Maximum zone-centre phonon frequency without LO shift, formation energy, density and mean nearest-neighbour distance of crystals that contain carbon

The table lists the maximum zone-centre phonon frequency without LO shift, formation energy, density and mean nearest-neighbour distance of 20 crystals that contain carbon, calculated with SevenNet-0 in SevenNet.

| crystal | max. phonon at Γ, no LO shift (cm⁻¹) | formation energy (eV/atom) | density (g/cm³) | mean nearest-neighbour distance (Å) |
|---|---|---|---|---|
| Ti2CO6 (C222) | 1167 | -2.383 | 2.4 | 1.5756 |
| ZrSi3C4 (P3m1) | 857 | -0.168 | 3.9 | 1.9153 |
| NbSiC2 (Cm) | 811 | -0.097 | 5.2 | 1.9416 |
| V6CN2 (P312) | 571 | -0.847 | 6.0 | 1.9915 |
| ZrSiC2 (Cm) | 752 | -0.129 | 4.5 | 1.9920 |
| V6CN2 (P-31m) | 579 | -0.847 | 6.0 | 2.0118 |
| Al6C5 (C2/m) | 756 | 0.277 | 3.0 | 2.0187 |
| TaSi5Ge3C3 (Cm) | 760 | 0.112 | 5.2 | 2.0318 |
| TiTa3Cr2C6 (P3) | 697 | -0.042 | 9.6 | 2.0352 |
| Mn6SiSnC2 (P4/mmm) | 624 | -0.156 | 7.5 | 2.0510 |
| Mn6GaSnC2 (P4/mmm) | 578 | -0.110 | 7.8 | 2.0877 |
| Ti6TaVC4 (Cm) | 643 | -0.670 | 6.0 | 2.0885 |
| CrMoSe2C2 (P2/m) | 716 | 0.646 | 6.2 | 2.1178 |
| HfMoCN (R3m) | 529 | -0.826 | 11.3 | 2.1974 |
| ErVC2 (R-3m) | 634 | -0.398 | 8.5 | 2.2114 |
| Mo2SiC (Pmn2_1) | 694 | -0.202 | 7.5 | 2.2208 |
| Nb4BCO2 (P-3m1) | 642 | -1.063 | 7.5 | 2.2404 |
| HfTa2C3 (P-3m1) | 591 | -0.791 | 13.7 | 2.2592 |
| NbMoSiC (P-6m2) | 526 | -0.466 | 7.0 | 2.2974 |
| Nb4BCS2 (P-3m1) | 468 | -0.862 | 6.8 | 2.3304 |

The mean nearest-neighbour distance is largest for Nb4BCS2, at 2.3304 Å, and smallest for Ti2CO6, at 1.5756 Å. The density and the mean nearest-neighbour distance tend to rise together: a higher density usually comes with a larger mean nearest-neighbour distance. TiTa3Cr2C6 and Nb4BCS2 go against this tendency. TiTa3Cr2C6 has the higher density (9.6 g/cm³ against 6.8 g/cm³), yet its mean nearest-neighbour distance is smaller: 2.0352 Å against 2.3304 Å.